This table holds calculated outward shift of the neighbours and maximum shift of a host atom for 13 point defects in crystals that contain germanium. The method was GFN1-xTB, and the program tblite.

| crystal | crystal structure | defect | mean outward shift of neighbours (Å) | max. shift of a host atom (Å) |
|---|---|---|---|---|
| Si3Ge | Imm2 | Si vacancy (next to 1 Ge and 3 Si), +1% biaxial strain in the (010) plane, cell of 31 atoms | 0.166 | 0.79 |
| Si3GeSn2 | Cm | Sn vacancy (site 3 of 4), cell of 23 atoms | -0.370 | 0.60 |
| Si3Ge5C4 | Pm | Si-on-C antisite (site 3 of 4), cell of 24 atoms | 0.252 | 0.41 |
| SiGe4C | P3m1 | Si-on-C antisite, cell of 24 atoms | 0.399 | 0.40 |
| SiGe | Imm2 | Si vacancy, −1% biaxial strain in the (001) plane, cell of 31 atoms | -0.100 | 0.30 |
| Ge3C | P3m1 | Ge-on-C antisite (site 1 of 2), cell of 32 atoms | 0.243 | 0.28 |
| Si6Ge5C | P3m1 | Si vacancy (site 6 of 6), cell of 35 atoms | 0.260 | 0.26 |
| Si2Ge3Sn | P3m1 | Si-on-Sn antisite, cell of 24 atoms | -0.174 | 0.20 |
| SiGe5 | Imm2 | Si vacancy, +1% biaxial strain in the (001) plane, cell of 29 atoms | -0.128 | 0.16 |
| GeSn3 | P2/m | Ge-on-Sn antisite (next to 2 Ge and 2 Sn), cell of 32 atoms | -0.137 | 0.16 |
| Si2Ge5Sn | P3m1 | Si-on-Ge antisite (site 5 of 5), cell of 32 atoms | -0.040 | 0.08 |
| Si3Ge5 | Cm | Ge-on-Si antisite (site 1 of 6), cell of 32 atoms | 0.035 | 0.05 |
| Co4Si3Ge | R3 | Si-on-Ge antisite, cell of 32 atoms | -0.013 | 0.02 |

No clear connection between the maximum shift of a host atom and the outward shift of the neighbours is apparent in these data. The 4 crystals that contain carbon have a mean outward shift of the neighbours of 0.288 Å. The others have a mean of -0.085 Å.